Calculated gap between filled and empty levels and defect formation energy of point defects in crystals that contain indium

For 16 point defects in crystals that contain indium, the gap between filled and empty levels and defect formation energy were calculated with PBE+D3(BJ) using VASP. The results are tabulated below.

| crystal | crystal structure | defect | gap between filled and empty levels (eV) | defect formation energy (eV) |
|---|---|---|---|---|
| In4TeSeS2 | P3m1 | Se vacancy, cell of 31 atoms | 0.094 | 2.30 |
| In4TeSe2S | P3m1 | Te vacancy, cell of 31 atoms | 0.372 | 1.44 |
| GaIn3Te2Se2 | P3m1 | Te-on-Se antisite (site 2 of 2), cell of 32 atoms | 0.114 | 0.45 |
| InAgI4 | P2/m | I vacancy (next to 1 Ag and 2 In), cell of 23 atoms | 0.000 | 2.14 |
| Ga5In3Te3Se5 | P3m1 | In-on-Ga antisite (site 2 of 5), cell of 48 atoms | 0.036 | 0.06 |
| Ga2In2TeSe3 | Cm | Se-on-Te antisite, +1% biaxial strain in the (100) plane, cell of 32 atoms | 0.166 | -0.44 |
| Ga3InTeSe3 | P3m1 | Ga vacancy (site 3 of 3), +2% biaxial strain in the (0001) plane, cell of 31 atoms | 0.000 | 2.54 |
| InBi4SbTe9 | P1 | Bi vacancy (site 4 of 4), cell of 29 atoms | 0.000 | 2.07 |
| Ga5InTe6 | Cm | Ga vacancy (site 5 of 5), cell of 35 atoms | 0.000 | 2.07 |
| GaIn3Se2S2 | R3m | In vacancy (next to 1 Ga and 3 S), cell of 31 atoms | 0.000 | 3.25 |
| In8Se5S3 | Pm | S-on-Se antisite (site 1 of 5), cell of 32 atoms | 0.522 | -0.22 |
| GaInSe2 | R3m | Ga vacancy, cell of 27 atoms | 0.000 | 1.99 |
| GaIn3Se3S | P3m1 | Ga interstitial, cell of 33 atoms | 0.000 | 1.28 |
| GaInTeSe | P3m1 | Se-on-Te antisite (next to 3 Ga), cell of 32 atoms | 0.177 | -0.43 |
| ZnIn2S4 | R3m | S vacancy (next to 3 In), cell of 27 atoms | 0.000 | 1.99 |
| In4Se3S | P3m1 | S-on-Se antisite (site 2 of 3), cell of 32 atoms | 0.439 | -0.22 |

Crystals with a larger gap between filled and empty levels mostly had a lower defect formation energy. The Se vacancy in In4TeSeS2 and the Ga interstitial in GaIn3Se3S went against this tendency. The Se vacancy in In4TeSeS2 had the larger gap between filled and empty levels (0.094 eV against 0.000 eV), yet its defect formation energy (2.30 eV) was higher than that of the Ga interstitial in GaIn3Se3S (1.28 eV). The comparison of the Te vacancy in In4TeSe2S with the In-on-Ga antisite in Ga5In3Te3Se5 also went against the tendency: with the larger gap between filled and empty levels of the two (0.372 eV against 0.036 eV), the Te vacancy in In4TeSe2S still had the higher defect formation energy (1.44 eV against 0.06 eV). The defect formation energy was highest for the In vacancy in GaIn3Se2S2, with 3.25 eV, and lowest for the Se-on-Te antisite in Ga2In2TeSe3, with -0.44 eV. The mean defect formation energy was 1.00 eV for the 12 crystals that contain selenium and 2.07 eV for all other entries.

Only neutral defects were considered, and the pure elements served as the reservoirs for exchanged atoms.